Calculated maximum atomic spin moment, mean nearest-neighbour distance and density for 15 crystals of space group I4/mmm (r2SCAN, the unnamed code). The mean atomic mass is not a calculated result but follows from the formula.

| crystal | max. spin moment of an atom (μB) | mean nearest-neighbour distance (Å) | density (g/cm³) | mean atomic mass (u) |
|---|---|---|---|---|
| NiPt2 | 1.074 | 2.60 | 17.906 | 149.62 |
| CoPt2 | 2.249 | 2.63 | 17.726 | 149.70 |
| Co2NiPt5 | 2.230 | 2.70 | 17.117 | 143.99 |
| Fe2NiPt5 | 3.537 | 2.71 | 16.773 | 143.22 |
| Al2NiPt5 | 0.831 | 2.70 | 15.891 | 136.01 |
| Ta2AlRuPb4O12 | 0.622 | 2.10 | 9.968 | 75.54 |
| Fe | 2.399 | 2.41 | 8.155 | 55.84 |
| Gd2SbO2 | 6.912 | 2.51 | 7.680 | 93.65 |
| Al2CoNi5 | 1.682 | 2.49 | 7.626 | 50.80 |
| La2NiO4 | 1.533 | 2.13 | 7.086 | 57.22 |
| ZrCr2N3 | 2.419 | 2.07 | 6.407 | 39.54 |
| La2NiSe4 | 1.082 | 2.63 | 6.261 | 93.20 |
| La2Mn2Se2O3 | 3.916 | 2.37 | 6.094 | 65.96 |
| La2NiS4 | 1.122 | 2.52 | 5.113 | 66.39 |
| Ca2VO4 | 0.815 | 2.00 | 3.913 | 27.87 |

Range of maximum atomic spin moment: from 0.622 μB for Ta2AlRuPb4O12 up to 6.912 μB for Gd2SbO2. Between the mean nearest-neighbour distance and the maximum atomic spin moment there is no clear connection in this set. In the series La2NiO4 1.533 μB, La2NiS4 1.122 μB, La2NiSe4 1.082 μB, where a single element is exchanged down its group, each step reduces the maximum atomic spin moment.